**Table of outward shift of the neighbours, maximum shift of a host atom and defect formation energy for point defects in crystals that contain carbon**

The table below gives the outward shift of the neighbours, maximum shift of a host atom and defect formation energy of 7 point defects in crystals that contain carbon, all calculated with rev-vdW-DF2 in VASP.

| crystal | crystal structure | defect | mean outward shift of neighbours (Å) | max. shift of a host atom (Å) | defect formation energy (eV) |
|---|---|---|---|---|---|
| ZrC | R3m | Zr vacancy (site 2 of 2), cell of 27 atoms | 0.1 | 0.225 | 5.0 |
| C | P6_3/mmc | C vacancy (site 1 of 2), cell of 35 atoms | 0.0 | 0.039 | 7.8 |
| BiC2O3 | C2/m | O vacancy (1-fold site), cell of 35 atoms | −0.3 | 0.586 | 4.0 |
| SiC | P-6m2 | Si-on-C antisite (site 1 of 2), cell of 36 atoms | −0.1 | 0.794 | 2.5 |
| WC | R3m | C vacancy (site 1 of 2), cell of 27 atoms | 0.0 | 0.080 | 0.0 |
| MnC2S2N2 | P-1 | S vacancy, cell of 27 atoms | −0.2 | 0.676 | 1.4 |
| H6C6Br3N | P2_1/m | C vacancy (site 6 of 6), cell of 31 atoms | −0.7 | 0.853 | 3.8 |

No crystal in the table exceeds the outward shift of the neighbours of the Zr vacancy in ZrC, which is 0.1 Å, and none falls below that of the C vacancy in H6C6Br3N, which is −0.7 Å. On the whole, the outward shift of the neighbours is smaller where the maximum shift of a host atom is larger. One exception is the Si-on-C antisite in SiC: its maximum shift of a host atom of 0.794 Å is larger than the 0.586 Å of the O vacancy in BiC2O3, but its outward shift of the neighbours, −0.1 Å, is larger than that of the O vacancy in BiC2O3, −0.3 Å.

Only neutral defects are treated, and the energies refer to atoms exchanged with the pure elements.